Each row of the table is one of 11 crystals that contain zinc, and the columns give the formation energy, density and mean nearest-neighbour distance. All values come from calculations with PET-OMat-S, run in UPET.

| crystal | structure | formation energy (eV/atom) | density (g/cm³) | mean nearest-neighbour distance (Å) |
|---|---|---|---|---|
| Zn3Ag3Pb2 | Pmm2 | 0.0583 | 9.3 | 2.829 |
| LaVZn2 | P4/mmm | 0.0455 | 6.7 | 2.808 |
| Zn6Mo | Fm-3m | -0.0470 | 7.1 | 2.729 |
| Th2Zn | I4/mcm | -0.1346 | 10.8 | 3.063 |
| NdSmZn2 | Heusler | -0.3328 | 7.2 | 3.170 |
| ZnPb2Te2Se | P3m1 | -0.3629 | 7.2 | 2.911 |
| Zn5HgTe4Se2 | P3m1 | -0.4602 | 5.8 | 2.602 |
| ZnCd4Te2Se2S | Cm | -0.5539 | 5.3 | 2.608 |
| CaZn3Pd2 | Cmmm | -0.5551 | 6.9 | 2.676 |
| ZnCd3Se3S | Pm | -0.6404 | 5.1 | 2.537 |
| Ba2ZnBiAs | Ima2 | -0.8062 | 5.9 | 2.980 |

Zn3Ag3Pb2 has the highest formation energy in this set, 0.0583 eV/atom, while Ba2ZnBiAs has the lowest, -0.8062 eV/atom. As a general tendency, the formation energy is higher where the density is higher. Compare ZnPb2Te2Se with LaVZn2. Although ZnPb2Te2Se has the higher density (7.2 g/cm³, against 6.7 g/cm³ for LaVZn2), its formation energy of -0.3629 eV/atom is lower than the 0.0455 eV/atom of LaVZn2. Whether each of these crystals can be made is not something these calculations can show. Some exist only on paper.